The table lists 15 point defects in crystals that contain carbon with their outward shift of the neighbours, density of states near the Fermi level, defect formation energy and maximum shift of a host atom. All values were calculated with PBEsol in the unnamed plane-wave code.

```
crystal     crystal structure                                      defect  mean outward shift of neighbours (Å)  DOS within 0.4 eV of the Fermi level (states/eV per atom)  defect formation energy (eV)  max. shift of a host atom (Å)
Y2CS                     R-3m                 Y vacancy, cell of 27 atoms                                   0.1                                                       0.56                         7.210                           0.23
ZrTa2C3                 P-3m1                Ta vacancy, cell of 23 atoms                                   0.1                                                       0.26                         6.108                           0.07
Zr2Ta5C7                 C2/m                Zr vacancy, cell of 27 atoms                                   0.0                                                       0.25                         5.805                           0.12
Zr4Hf4C3N5                 Cm  Zr vacancy (site 2 of 4), cell of 31 atoms                                   0.1                                                       0.21                         4.934                           0.12
TiMoSi2C4                P3m1  Si vacancy (site 2 of 2), cell of 31 atoms                                   0.2                                                       0.26                         4.369                           0.29
Hf3CN2                   Immm  Hf vacancy (site 1 of 2), cell of 29 atoms                                   0.1                                                       0.21                         4.217                           0.12
Ti6CN5                   C2/m  Ti vacancy (next to 6 N), cell of 23 atoms                                   0.1                                                       0.30                         4.150                           0.08
Ti4HgPbC2               P-6m2                 C vacancy, cell of 31 atoms                                   0.1                                                       0.56                         3.187                           0.09
Hf3GaC                   Cmcm         Hf-on-Ga antisite, cell of 30 atoms                                   0.0                                                       0.56                         2.554                           0.12
Si7C                     C2/m  Si vacancy (site 5 of 7), cell of 31 atoms                                  −0.5                                                       0.17                         2.121                           2.07
Ti3W3C5                    Cm   C vacancy (site 2 of 3), cell of 32 atoms                                   0.0                                                       0.37                         1.055                           0.07
TaSi4C5                   R3m   C vacancy (site 2 of 5), cell of 39 atoms                                  −0.1                                                       0.18                         0.891                           0.19
HfTa2NbC4                C2/m         Nb-on-Ta antisite, cell of 32 atoms                                   0.0                                                       0.30                         0.133                           0.02
CrMo3C2N2               P-6m2           N-on-C antisite, cell of 32 atoms                                   0.0                                                       0.41                        −1.131                           0.02
HfTiCN                   R-3m           N-on-C antisite, cell of 32 atoms                                   0.0                                                       0.31                        −2.050                           0.02
```

The Y vacancy in Y2CS has the highest defect formation energy in the table, 7.210 eV. The N-on-C antisite in HfTiCN has the lowest, −2.050 eV. As a tendency, the outward shift of the neighbours is larger in crystals whose defect formation energy is higher. The Zr vacancy in Zr2Ta5C7 and the C vacancy in Ti4HgPbC2 break the tendency. With 5.805 eV, the Zr vacancy in Zr2Ta5C7 has a higher defect formation energy than the C vacancy in Ti4HgPbC2, which has 3.187 eV. Yet the outward shift of the neighbours of the Zr vacancy in Zr2Ta5C7, 0.0 Å, is smaller than that of the C vacancy in Ti4HgPbC2, 0.1 Å. The mean defect formation energy is 5.616 eV for the 3 crystals that contain zirconium, and 2.225 eV for the others.

The defects are neutral. Their energies are for atoms exchanged with the pure elements.